For 7 crystals of space group R-3c that contain oxygen, the table gives the lattice parameter c, electronic permittivity and birefringence as calculated with r2SCAN in the unnamed plane-wave code.

```
crystal,c (Å),electronic relative permittivity,"birefringence, extraordinary less ordinary index"
TaHO3,14.30,6.0,-0.0379
LaInO3,14.05,4.5,-0.1174
TaAgO3,13.77,5.9,-0.0027
LaGaO3,13.35,4.6,-0.0524
LaAlO3,13.11,4.4,-0.0122
YGaO3,12.89,4.3,-0.0788
LuGaO3,12.79,4.3,-0.0685
```

The lattice parameter c of TaHO3, 14.30 Å, is the largest in the table, and that of LuGaO3, 12.79 Å, is the smallest. Where the electronic permittivity is higher, the lattice parameter c is mostly larger too. An exception is TaAgO3: its electronic permittivity is higher than that of LaInO3 (5.9 against 4.5), yet its lattice parameter c is smaller (13.77 Å against 14.05 Å). Among the crystals, 3 contain gallium. Their mean lattice parameter c is 13.01 Å, that of the others 13.81 Å. The lattice parameter c increases at each step of the series LaAlO3 13.11 Å, LaGaO3 13.35 Å, LaInO3 14.05 Å, where a single element moves down its group.